Mean nearest-neighbour distance, density and bulk modulus for crystals with the rock-salt structure: calculated values

The following table holds calculated values of the mean nearest-neighbour distance, density and bulk modulus for 8 crystals with the rock-salt structure. The calculations were done with TPSS in VASP.

```
crystal  mean nearest-neighbour distance (Å)  density (g/cm³)  bulk modulus (GPa)
SnSe                                   3.018              6.0                52.0
MgO                                    2.115              3.5               157.8
NaBr                                   3.006              3.1                18.1
SnTe                                   3.194              6.3                42.2
KI                                     3.617              2.9                 9.4
ZrN                                    2.296              7.2               258.3
HfN                                    2.263             13.8               280.2
NaCl                                   2.841              2.1                21.3
```

Of all crystals listed, HfN has the highest bulk modulus, at 280.2 GPa, and KI the lowest, at 9.4 GPa. Where the density is higher, the bulk modulus is mostly higher too. Against this tendency, SnTe has a higher density than MgO (6.3 g/cm³ against 3.5 g/cm³) and still a lower bulk modulus (42.2 GPa against 157.8 GPa).